## Table of maximum gap near the Fermi level and defect formation energy for point defects in crystals that contain oxygen

Here 6 point defects in crystals that contain oxygen are compared by their maximum gap near the Fermi level and defect formation energy, each value calculated with PBE as implemented in ABINIT.

| crystal | crystal structure | defect | max. gap near the Fermi level (eV) | defect formation energy (eV) |
|---|---|---|---|---|
| MgZnO2 | P3m1 | Mg-on-Zn antisite (site 2 of 2), cell of 32 atoms | 1.77 | -2.40 |
| MgBeO2 | P3m1 | Be-on-Mg antisite, cell of 36 atoms | 4.48 | -0.56 |
| LiNbO3 | R3c | Li interstitial, cell of 41 atoms | 3.03 | -0.49 |
| Zr3HfO8 | P1 | Hf-on-Zr antisite (site 3 of 3), cell of 36 atoms | 3.71 | -0.21 |
| Zn2Ga3InO8 | R-3m | Li interstitial, cell of 29 atoms | 1.75 | 0.06 |
| Al3GaO6 | Cm | O vacancy (site 1 of 6), cell of 29 atoms | 3.25 | 4.71 |

For this set, knowing maximum gap near the Fermi level tells us little about defect formation energy. Of all entries, the O vacancy in Al3GaO6 shows the highest defect formation energy (4.71 eV), while the Mg-on-Zn antisite in MgZnO2 shows the lowest (-2.40 eV).

For these neutral defects, the energies correspond to exchanging atoms with the pure elements.